### Calculated maximum shift of a host atom and outward shift of the neighbours of point defects in crystals that contain indium

We calculated the maximum shift of a host atom and outward shift of the neighbours for 15 point defects in crystals that contain indium with GFN1-xTB in tblite 0.8.0, and the results are listed below.

```
crystal      crystal structure                                                                 defect  max. shift of a host atom (Å)  mean outward shift of neighbours (Å)
AlGaInP3                    C2                             Ga vacancy (site 1 of 2), cell of 35 atoms                           0.73                                 -0.21
GaInAsP                   C222  In vacancy, −2.4% biaxial strain in the (110) plane, cell of 31 atoms                           0.69                                 -0.51
Ga3InO6                     Cm                              O vacancy (site 6 of 6), cell of 29 atoms                           0.65                                 -0.14
AlGa2In2P5                  Cm                    P vacancy (next to 2 Ga and 2 In), cell of 29 atoms                           0.54                                 -0.14
In2AsP                   P-4m2                                    As-on-In antisite, cell of 32 atoms                           0.45                                 -0.19
Al2InAuP4                 Pmm2                                     P-on-Au antisite, cell of 32 atoms                           0.28                                 -0.25
GaInP2                    P3m1                                    Ga-on-In antisite, cell of 36 atoms                           0.19                                 -0.15
Ga5InAs6                  P3m1                      In-on-Ga antisite (site 3 of 5), cell of 36 atoms                           0.17                                  0.17
AlGa4InP6                 P3m1                      In-on-Ga antisite (site 2 of 4), cell of 36 atoms                           0.17                                  0.16
Ga2InAsP2                 Imm2                                    Ga-on-In antisite, cell of 30 atoms                           0.17                                 -0.16
Al2Ga3InP6                P3m1                      In-on-Ga antisite (site 2 of 3), cell of 36 atoms                           0.17                                  0.16
Al3Ga2In2P7              I-4m2                                    In-on-Ga antisite, cell of 28 atoms                           0.16                                  0.14
AlGa3In2P6                  Cm                             In vacancy (site 2 of 2), cell of 23 atoms                           0.16                                 -0.09
Al2InP3                   Imm2                                           Al vacancy, cell of 29 atoms                           0.10                                  0.04
AlIn5As2P4                P3m1                      P-on-As antisite (next to 4 In), cell of 36 atoms                           0.06                                 -0.05
```

The largest maximum shift of a host atom belongs to the Ga vacancy in AlGaInP3 (0.73 Å), and the smallest to the P-on-As antisite in AlIn5As2P4 (0.06 Å). There is a tendency here: a larger maximum shift of a host atom usually goes along with a smaller outward shift of the neighbours. The trend is not followed by the In-on-Ga antisite in Ga5InAs6 and the P-on-As antisite in AlIn5As2P4. The maximum shift of a host atom of the In-on-Ga antisite in Ga5InAs6 is larger (0.17 Å, against 0.06 Å for the P-on-As antisite in AlIn5As2P4), while the outward shift of the neighbours of the In-on-Ga antisite in Ga5InAs6, at 0.17 Å, is larger than the -0.05 Å of the P-on-As antisite in AlIn5As2P4. A further exception shows up when we compare the O vacancy in Ga3InO6 with the P-on-Au antisite in Al2InAuP4. Even though the O vacancy in Ga3InO6 has the larger maximum shift of a host atom of the two (0.65 Å versus 0.28 Å), the outward shift of the neighbours of the O vacancy in Ga3InO6 is larger, with -0.14 Å while the P-on-Au antisite in Al2InAuP4 reaches -0.25 Å.